## The elastic constant C44, elastic constant C11, density and elastic constant C33 of crystals that contain indium, as calculated

Below are the elastic constant C44, elastic constant C11, density and elastic constant C33 of 6 crystals that contain indium, all calculated with PBEsol in GPAW.

```
crystal              C44 (GPa)  C11 (GPa)  density (g/cm³)  C33 (GPa)
LiInTl2Cl6 (P4/mmm)          5         68             4.82       36.8
Al2GaIn3Sb6 (P-4m2)         32         88             5.28       69.8
In2SbP (P-4m2)              32         93             5.38       77.2
In4AsP3 (I-42m)             42         92             5.02       92.0
AlInSbAs (P3m1)             20         94             4.93      111.6
YInN2 (P4/mmm)             108        319             7.13      297.5
```

There is a tendency for a higher density to come with a higher elastic constant C44. In2SbP and In4AsP3 go the other way. The density is 5.38 g/cm³ for In2SbP and 5.02 g/cm³ for In4AsP3, so higher for In2SbP, but the elastic constant C44 of In2SbP is lower, 32 GPa against 42 GPa. Of all the crystals here, YInN2 has the highest density (7.13 g/cm³) and LiInTl2Cl6 the lowest (4.82 g/cm³).